## Crystals of space group P4/mmm compared by volumes per atom

Using VASP, the volumes per atom of 9 crystals of space group P4/mmm were calculated with PBE+D3(BJ). The results are set out in the table below. Unlike the other columns, the mean atomic mass was not calculated but taken from the formula.

| crystal | mean atomic mass (u) | volume per atom (Å³) |
|---|---|---|
| NaI4 | 106.1 | 40.1 |
| RbSi2 | 47.2 | 36.6 |
| NaBi | 116.0 | 27.2 |
| Sr2Si4Bi | 70.9 | 26.9 |
| Al2Cu | 39.2 | 15.7 |
| PCS4 | 28.5 | 15.6 |
| MnPt | 125.0 | 14.7 |
| CuAu | 130.3 | 14.3 |
| C3O | 13.0 | 8.2 |

The largest volume per atom in the table belongs to NaI4, at 40.1 Å³, and the smallest to C3O, at 8.2 Å³. Knowing the volume per atom of a crystal in this table tells us little about its mean atomic mass.